## Calculated band gap and lattice parameter a of crystals of space group P6_3mc that contain carbon

The following table reports calculated band gap and lattice parameter a for 8 crystals of space group P6_3mc that contain carbon. The calculations were made with AM05, and VASP 6.6.1 was used throughout.

```
crystal  band gap (eV)   a (Å)
TaSiC2           0.000  3.1999
CrRuCN           0.000  2.7657
TiC              0.000  3.5291
NbSiC2           0.000  3.1993
ZrSiC2           0.649  3.3533
SnC              0.910  3.5664
TiSiC2           0.976  3.2206
SiC              1.910  3.0777
```

No clear relation between the band gap and the lattice parameter a can be discerned in this table.